For 12 point defects in crystals that contain nitrogen, outward shift of the neighbours, maximum shift of a host atom and density of states near the Fermi level were computed at the r2SCAN level with the unnamed plane-wave code, as listed below.

| crystal | crystal structure | defect | mean outward shift of neighbours (Å) | max. shift of a host atom (Å) | DOS within 0.4 eV of the Fermi level (states/eV per atom) |
|---|---|---|---|---|---|
| Ti2InN | P6_3/mmc | Ti vacancy, cell of 31 atoms | 0.090 | 0.095 | 0.444 |
| TaW7N8 | Pm | W vacancy (site 2 of 7), cell of 31 atoms | 0.052 | 0.152 | 0.382 |
| ZrTiN2 | R-3m | Ti-on-Zr antisite, cell of 32 atoms | −0.058 | 0.065 | 0.381 |
| Zr2NbMoN4 | Pmm2 | Zr-on-Nb antisite, cell of 32 atoms | 0.027 | 0.042 | 0.370 |
| MoN | P6_3mc | N vacancy (site 1 of 2), cell of 31 atoms | 0.044 | 0.120 | 0.369 |
| Nb2WCN2 | P3m1 | C vacancy, cell of 23 atoms | 0.009 | 0.022 | 0.320 |
| TiNb3N4 | P-6m2 | N vacancy (next to 3 Nb and 3 Ti), cell of 31 atoms | 0.050 | 0.081 | 0.309 |
| Zr4CN3 | P4/mmm | N vacancy (site 2 of 2), +2.4% biaxial strain in the (001) plane, cell of 31 atoms | 0.089 | 0.097 | 0.305 |
| TiW2CN2 | P-6m2 | C-on-N antisite, cell of 24 atoms | −0.005 | 0.012 | 0.285 |
| Hf8C3N5 | C2/m | C-on-N antisite (site 3 of 3), cell of 32 atoms | −0.006 | 0.035 | 0.262 |
| Zr3HfCN3 | Pmmm | Hf vacancy, cell of 31 atoms | 0.131 | 0.145 | 0.226 |
| Sc5N4 | R-3m | Sc vacancy (site 3 of 3), cell of 35 atoms | 0.136 | 0.149 | 0.174 |

Where the outward shift of the neighbours is larger, the maximum shift of a host atom is usually larger too. Compare the C vacancy in Nb2WCN2 with the Ti-on-Zr antisite in ZrTiN2: outward shift of the neighbours 0.009 Å and −0.058 Å, maximum shift of a host atom 0.022 Å and 0.065 Å. Here the larger outward shift of the neighbours comes with the smaller maximum shift of a host atom. The Sc vacancy in Sc5N4 has the largest outward shift of the neighbours in the table, 0.136 Å, and the Ti-on-Zr antisite in ZrTiN2 the smallest, −0.058 Å.